The table holds the linear thermal expansion coefficient at 300 K and mean nearest-neighbour distance of 12 crystals of two elements. All values are my own calculations with PBEsol, run in Quantum ESPRESSO.

| crystal | structure | linear thermal expansion at 300 K (×10⁻⁶/K) | mean nearest-neighbour distance (Å) |
|---|---|---|---|
| PdO | P4_2/mmc | 5.33 | 2.028 |
| ZnSe | zinc blende | 7.10 | 2.437 |
| BeTe | zinc blende | 7.21 | 2.428 |
| TiSi | Pnma | 7.68 | 2.467 |
| TaAu | P4/mmm | 8.63 | 2.867 |
| BaSi2 | P4_332 | 11.08 | 2.736 |
| YAl2 | cubic Laves | 11.28 | 2.916 |
| ScAu2 | I4/mmm | 11.75 | 2.848 |
| PdGe2 | fluorite | 12.08 | 2.590 |
| SrPd2 | cubic Laves | 12.62 | 2.908 |
| Hg2Ge | antifluorite | 22.21 | 2.849 |
| LiTl | CsCl type | 34.77 | 2.956 |

LiTl has the largest mean nearest-neighbour distance in the table, 2.956 Å, and PdO the smallest, 2.028 Å. On the whole, the linear thermal expansion coefficient at 300 K is larger where the mean nearest-neighbour distance is larger. TaAu does not fit this: its mean nearest-neighbour distance is larger than that of PdGe2 (2.867 Å against 2.590 Å), yet its linear thermal expansion coefficient at 300 K is smaller (8.63 ×10⁻⁶/K against 12.08 ×10⁻⁶/K).